**Crystals that contain iridium: density of states near the Fermi level and mean nearest-neighbour distance**

The table lists the density of states near the Fermi level and mean nearest-neighbour distance of 8 crystals that contain iridium. All values were calculated with PBEsol in GPAW.

| crystal | structure | DOS within 0.2 eV of the Fermi level (states/eV per atom) | mean nearest-neighbour distance (Å) |
|---|---|---|---|
| Co3Ir3W2 | Amm2 | 0.692 | 2.568 |
| TiIr | CsCl type | 1.690 | 2.672 |
| Al2CoIr | P4/mmm | 0.324 | 2.502 |
| Nb2Co5Ir | Amm2 | 0.875 | 2.492 |
| TiTaIrMo | F-43m | 0.302 | 2.715 |
| TiIrSi2 | Pmc2_1 | 0.611 | 2.395 |
| IrRu2 | CdI2 type | 0.922 | 2.644 |
| IrOsGe | P4/nmm | 1.045 | 2.506 |

The mean nearest-neighbour distance is largest for TiTaIrMo, 2.715 Å, and smallest for TiIrSi2, 2.395 Å. There is no clear link between the density of states near the Fermi level and the mean nearest-neighbour distance in these data.